For 10 crystals of space group Ibam, we calculated the lattice parameter b and mean nearest-neighbour distance. The calculations used PBE and were carried out in CP2K.

```
crystal     b (Å)  mean nearest-neighbour distance (Å)
Rb2MnTe2  14.8535                                 3.18
Ba2ZnSb2  14.3585                                 3.06
K2MnTe2   14.2098                                 3.08
Ba2I2O    14.0873                                 3.00
K2ZnTe2   14.0728                                 3.05
Ba2SeI2   13.3901                                 3.29
Rb2MnS2   13.3292                                 2.83
Sr2I2O    13.1072                                 2.81
Sr2ZnP2   12.5403                                 2.74
MgSiO3    10.6500                                 1.70
```

- The mean nearest-neighbour distance is largest for Ba2SeI2 (3.29 Å) and smallest for MgSiO3 (1.70 Å).
- Look down the table, and a pattern appears. A larger lattice parameter b generally goes with a larger mean nearest-neighbour distance.
- Compare Ba2ZnSb2 with Ba2SeI2. The lattice parameter b is 14.3585 Å for Ba2ZnSb2 and 13.3901 Å for Ba2SeI2. The mean nearest-neighbour distance is 3.06 Å for Ba2ZnSb2 and 3.29 Å for Ba2SeI2. So Ba2ZnSb2 has the larger lattice parameter b but the smaller mean nearest-neighbour distance.